Crystals of space group F-43m that contain tungsten compared by Drude plasma energy and density

I ran r2SCAN calculations in the unnamed plane-wave code for 10 crystals of space group F-43m that contain tungsten, and the table collects the resulting Drude plasma energy and density.

```
crystal  Drude plasma energy (eV)  density (g/cm³)
TaVRuW                      3.239             14.3
TiAlWMo                     3.676              9.5
TiIrWMo                     4.251             14.2
TiNiWMo                     4.694             11.1
TaRuWMo                     4.782             14.9
TiAlIrW                     4.872             12.7
TiAlRuW                     5.261             10.0
TiTaRuW                     5.303             13.7
NbWMo2                      7.458             12.0
TaNbW2                      7.907             15.9
```

Knowing the Drude plasma energy of a crystal in this table does not help much in guessing its density. The 4 crystals that contain tantalum average 14.7 g/cm³ in density. The remaining ones average 11.6 g/cm³.